# Table of longitudinal speed of sound, elastic constant C33 and c-axis lattice thermal conductivity at 300 K for crystals of four elements

The table below lists the longitudinal speed of sound, elastic constant C33 and c-axis lattice thermal conductivity at 300 K of 9 crystals of four elements, calculated with PBEsol in the unnamed plane-wave code.

| crystal | structure | longitudinal speed of sound (km/s) | C33 (GPa) | c-axis lattice thermal conductivity at 300 K (W/(m K)) |
|---|---|---|---|---|
| TlAgHg2Te4 | I-42m | 2.8 | 51.95 | 1.5 |
| AlAgHg2Te4 | I-42m | 3.1 | 56.50 | 1.0 |
| MgCu2GeTe4 | I-42m | 3.8 | 66.13 | 4.4 |
| ZnCu2GeTe4 | I-42m | 3.8 | 75.92 | 9.6 |
| CuGeAsTe | R3m | 3.9 | 108.36 | 10.6 |
| AlGaInSb3 | P3m1 | 4.0 | 94.49 | 10.7 |
| Ga2In4As3P3 | P3m1 | 4.6 | 124.22 | 11.2 |
| Al2GaIn2As5 | R3m | 4.7 | 125.50 | 9.6 |
| Mg3ZnGe2O8 | R-3m | 7.8 | 312.98 | 16.3 |

Ordering the crystals by c-axis lattice thermal conductivity at 300 K shows that the longitudinal speed of sound mostly follows. Those with a higher c-axis lattice thermal conductivity at 300 K usually have a higher longitudinal speed of sound. The trend does not hold for all pairs. The c-axis lattice thermal conductivity at 300 K of AlGaInSb3 is higher than that of Al2GaIn2As5 (10.7 W/(m K) against 9.6 W/(m K)), but its longitudinal speed of sound is lower (4.0 km/s against 4.7 km/s).